# Calculated bulk modulus and Young's modulus for crystals that contain lithium

We ran PET-OMAD-S calculations in UPET for 9 crystals that contain lithium. The table gives the resulting bulk modulus and Young's modulus for each of them.

| crystal | structure | bulk modulus (GPa) | Young's modulus (GPa) |
|---|---|---|---|
| Li3Zn | Fm-3m | 25 | 23 |
| KLiAg6Se4 | Cm | 27 | 25 |
| NaLi5Sb2 | P3m1 | 26 | 47 |
| Li2HfV | Pmmm | 58 | 56 |
| Li2AuSn | F-43m | 63 | 64 |
| Li4Mg4BiAs3 | P-43m | 43 | 72 |
| LiPdClO6 | P312 | 76 | 75 |
| LiPd7 | Fm-3m | 171 | 139 |
| Li2NbBiO6 | R-3 | 119 | 178 |

Crystals with a higher Young's modulus mostly have a higher bulk modulus as well. An exception: NaLi5Sb2 has a Young's modulus of 47 GPa and KLiAg6Se4 one of 25 GPa, so the Young's modulus of NaLi5Sb2 is higher. Even so, the bulk modulus of NaLi5Sb2 (26 GPa) is lower than that of KLiAg6Se4 (27 GPa).